Calculations with PET-OMAD-S+D3(BJ) in UPET 0.3.1 give the density, elastic constant C33, Young's modulus and mean nearest-neighbour distance of the 8 crystals that contain tellurium listed below.

| crystal | density (g/cm³) | C33 (GPa) | Young's modulus (GPa) | mean nearest-neighbour distance (Å) |
|---|---|---|---|---|
| WMoTe2S2 (P-6m2) | 8.575 | 112 | 121.4 | 2.553 |
| Bi2TeSeS (R3m) | 7.986 | 59 | 60.9 | 2.859 |
| W2Mo2TeS7 (P3m1) | 7.354 | 101 | 125.0 | 2.413 |
| BiSb3Te2Se4 (R3m) | 7.087 | 63 | 54.8 | 2.896 |
| Mo4TeSe3S4 (P3m1) | 6.772 | 95 | 115.5 | 2.440 |
| As2Te2S (R3m) | 6.306 | 62 | 57.7 | 2.701 |
| CdTe (wurtzite) | 6.045 | 72 | 34.1 | 2.776 |
| Zn3Te2Se (P3m1) | 5.825 | 117 | 65.8 | 2.514 |

Of all entries, Zn3Te2Se shows the highest elastic constant C33 and Bi2TeSeS the lowest elastic constant C33. There is a tendency for the elastic constant C33 to be lower in crystals whose mean nearest-neighbour distance is larger. WMoTe2S2 and Mo4TeSe3S4 go against the tendency. With 2.553 Å against 2.440 Å, the mean nearest-neighbour distance of WMoTe2S2 is larger, while its elastic constant C33, 112 GPa, is higher than that of Mo4TeSe3S4, 95 GPa. Zn3Te2Se and W2Mo2TeS7 also break the trend. The mean nearest-neighbour distance of Zn3Te2Se is larger (2.514 Å vs. 2.413 Å), but its elastic constant C33 is higher (117 GPa vs. 101 GPa). Averaged over the 3 crystals that contain molybdenum, the elastic constant C33 is 103 GPa. For the remaining crystals it is 75 GPa.